Oxygen-doped crystals that contain nitrogen: change in volume per atom and distance to the site's neighbours

Listed are 13 oxygen-doped crystals that contain nitrogen. For each, change in volume per atom and distance to the site's neighbours were calculated with PBEsol, using Quantum ESPRESSO 7.5.

\begin{tabular}{lrrrr}
\hline
crystal & crystal structure & defect & change in volume (\%) & mean distance to neighbours (Å) \\
\hline
Cu3NF3 & Pm-3m & O-doped, cell of 28 atoms & 0.927 & 2.16 \\
Sn3N4 & P6\_3/m & O-doped, cell of 28 atoms & 0.878 & 2.09 \\
P3N5 & Imm2 & O-doped, cell of 32 atoms & 0.470 & 1.63 \\
Nb2CN & Amm2 & O-doped, cell of 24 atoms & 0.456 & 2.34 \\
Ti4NbN5 & C2/m & O-doped, cell of 30 atoms & 0.308 & 2.22 \\
ZrHfTiN3 & P3m1 & O-doped, cell of 24 atoms & 0.264 & 2.27 \\
NbN & WC type & O-doped, cell of 36 atoms & 0.115 & 2.24 \\
HfNbCN & P3m1 & O-doped, cell of 36 atoms & 0.096 & 2.29 \\
Zr4HfN5 & Immm & O-doped, cell of 30 atoms & 0.041 & 2.33 \\
TiMoN2 & P-3m1 & O-doped, cell of 36 atoms & 0.016 & 2.18 \\
TaNbCN & P3m1 & O-doped, cell of 36 atoms & -0.304 & 2.25 \\
Y2Sc3N5 & C2/m & O-doped, cell of 30 atoms & -0.519 & 2.36 \\
Y2Sc2AlN5 & R3m & O-doped, cell of 30 atoms & -0.535 & 2.38 \\
\hline
\end{tabular}

In most cases, the larger the distance to the site's neighbours, the smaller the change in volume per atom. One exception: distance to the site's neighbours is 2.34 Å for O-doped Nb2CN and 2.18 Å for O-doped TiMoN2, while change in volume per atom is 0.456 % for O-doped Nb2CN and 0.016 % for O-doped TiMoN2, so the change in volume per atom of O-doped Nb2CN is larger despite its larger distance to the site's neighbours. With distance to the site's neighbours values of 2.22 Å and 2.25 Å, O-doped Ti4NbN5 and O-doped TaNbCN are close in distance to the site's neighbours. Their change in volume per atom differs clearly: 0.308 % against -0.304 %.